Collected here are the density, effective electron mass and lattice parameter a of 12 crystals of space group F-43m. None of the values is taken from experiment, since each was obtained in an LDA calculation with GPAW 26.7.0.

| crystal | density (g/cm³) | electron mass (mₑ) | a (Å) |
|---|---|---|---|
| BeWO4 | 3.68 | 2.6 | 7.74 |
| BaSrZnMoO6 | 6.52 | 1.4 | 7.89 |
| BaSrFeH6 | 4.49 | 1.4 | 7.51 |
| BaCaFeH6 | 3.99 | 1.3 | 7.36 |
| BaMgFeH6 | 4.05 | 0.9 | 7.16 |
| BaSrTaAlO6 | 7.41 | 0.8 | 7.80 |
| MgSc4ZnO8 | 4.14 | 0.6 | 8.61 |
| BaCaScTaO6 | 6.43 | 0.5 | 8.02 |
| Si7PbC8 | 4.72 | 0.5 | 8.89 |
| KTlTeCl6 | 4.21 | 0.4 | 9.73 |
| Si7SnC8 | 3.95 | 0.4 | 8.84 |
| Si7GeC8 | 3.65 | 0.3 | 8.73 |

Within the table, BeWO4 has the largest effective electron mass, at 2.6 mₑ, while Si7GeC8 has the smallest, at 0.3 mₑ. The lattice parameter a and the effective electron mass broadly move in opposite directions, so that crystals whose lattice parameter a is larger usually have a smaller effective electron mass. An exception to the trend appears when BeWO4 is compared with BaMgFeH6. The lattice parameter a of BeWO4, 7.74 Å, is larger than that of BaMgFeH6, 7.16 Å, and still its effective electron mass is larger, 2.6 mₑ against 0.9 mₑ. For BeWO4 the lattice parameter a is 7.74 Å and for BaSrTaAlO6 it is 7.80 Å, so the two hardly differ, yet the effective electron mass amounts to 2.6 mₑ in the first case and 0.8 mₑ in the second. Splitting the table into the 3 crystals that contain silicon and the rest, we obtain mean effective electron mass values of 0.4 mₑ and 1.1 mₑ, respectively. The series BaMgFeH6 0.9 mₑ, BaCaFeH6 1.3 mₑ, BaSrFeH6 1.4 mₑ differs only in one element, which moves down a group of the periodic table, and the effective electron mass grows with every step. The calculations leave open whether each crystal can be made in practice, and some of them exist only on paper.